The table lists the electron affinity and minimum direct gap of 8 films with (010) faces. All values were calculated with PBEsol in VASP.

```
crystal,crystal structure,film,electron affinity (eV),minimum direct gap (eV)
Al2B3P5(010),Cm,5.1 Å,4.9,0.381
AlGa2As3(010),Cm,6.0 Å,4.9,0.478
In2CuAuO4(010),C2/m,8.3 Å,4.5,0.183
GaInS3(010),Cc,13.3 Å,4.4,1.530
MgCd3Se2S2(010),Cm,8.4 Å,4.2,1.840
Si3Ge(010),Imm2,"12.8 Å, H-capped",3.9,0.584
Mg2Zn3Te5(010),R3m,8.7 Å,3.3,2.177
Sr2Ca2H7Br(010),–,"14 Å, Br at the surface",2.8,3.244
```

As a rule, the minimum direct gap is smaller where the electron affinity is larger. The rule is not strict. An exception: AlGa2As3(010) has a larger electron affinity than In2CuAuO4(010) (4.9 eV against 4.5 eV). Its minimum direct gap is larger all the same (0.478 eV against 0.183 eV).